Using VASP 6.6.1 with PBEsol, density, bulk modulus and Young's modulus were calculated for 7 crystals of four elements. The table gives the results.

| crystal | structure | density (g/cm³) | bulk modulus (GPa) | Young's modulus (GPa) |
|---|---|---|---|---|
| MgZrTlIr | F-43m | 11.82 | 138.39 | 97 |
| HfTi2MoN4 | Pmm2 | 8.91 | 307.16 | 419 |
| AlPbS2F | P4/mmm | 6.13 | 93.74 | 148 |
| Ga3InSbAs3 | Cm | 5.46 | 59.53 | 84 |
| Cs2TeBr5Cl | I4mm | 4.35 | 11.26 | 16 |
| Al3NiIrRu | P3m1 | 9.36 | 211.95 | 233 |
| Mg3CdSeS3 | Pmm2 | 3.13 | 56.12 | 47 |

Crystals with a higher density mostly have a higher bulk modulus as well, though not in every case. Not every pair fits. MgZrTlIr has 11.82 g/cm³ for the density and HfTi2MoN4 has 8.91 g/cm³, but the bulk modulus of MgZrTlIr (138.39 GPa) is lower than that of HfTi2MoN4 (307.16 GPa). At 11.82 g/cm³, the density of MgZrTlIr is the highest in the set, while Mg3CdSeS3 sits at the bottom with 3.13 g/cm³.